Computed mean nearest-neighbour distance, minimum direct gap, ionisation energy and surface energy for films that contain oxygen

For 8 films that contain oxygen, the mean nearest-neighbour distance, minimum direct gap, ionisation energy and surface energy given here were obtained from PBE+D3 calculations carried out with CP2K.

<table>
<tr><th>crystal</th><th>crystal structure</th><th>film</th><th>mean nearest-neighbour distance (Å)</th><th>minimum direct gap (eV)</th><th>ionisation energy (eV)</th><th>surface energy (J/m²)</th></tr>
<tr><td>LaCuSeO(100)</td><td>P4/nmm</td><td>4.1 Å</td><td>2.3611</td><td>1.20</td><td>4.058</td><td>0.88</td></tr>
<tr><td>Bi2SO2(100)</td><td>I4/mmm</td><td>7.6 Å</td><td>2.3314</td><td>1.68</td><td>5.067</td><td>0.72</td></tr>
<tr><td>LaLuO3(11-20)</td><td>P3m1</td><td>7.5 Å</td><td>2.1908</td><td>3.02</td><td>4.062</td><td>1.27</td></tr>
<tr><td>SnO2(001)</td><td>Pa-3</td><td>7.7 Å</td><td>2.0553</td><td>0.55</td><td>7.406</td><td>1.70</td></tr>
<tr><td>Cd2As2O7(110)</td><td>C2/m</td><td>5.6 Å</td><td>1.8158</td><td>2.03</td><td>7.454</td><td>0.69</td></tr>
<tr><td>Al2O3(100)</td><td>C2/m</td><td>5.8 Å</td><td>1.7955</td><td>4.35</td><td>6.972</td><td>0.87</td></tr>
<tr><td>SiGeO4(010)</td><td>Pc</td><td>5.1 Å</td><td>1.6605</td><td>4.08</td><td>8.253</td><td>0.83</td></tr>
<tr><td>AlNO4(100)</td><td>I-4</td><td>4.6 Å</td><td>1.4125</td><td>3.20</td><td>7.630</td><td>−0.71</td></tr>
</table>

The mean nearest-neighbour distance and the ionisation energy tend to move in opposite directions: where the mean nearest-neighbour distance is larger, the ionisation energy is mostly lower. This is not without exceptions. Bi2SO2(100), whose mean nearest-neighbour distance of 2.3314 Å is larger than that of LaLuO3(11-20) (2.1908 Å), has an ionisation energy of 5.067 eV, which is higher than the 4.062 eV of LaLuO3(11-20). Among the entries, SiGeO4(010) has the highest ionisation energy at 8.253 eV, while LaCuSeO(100) has the lowest, at 4.058 eV.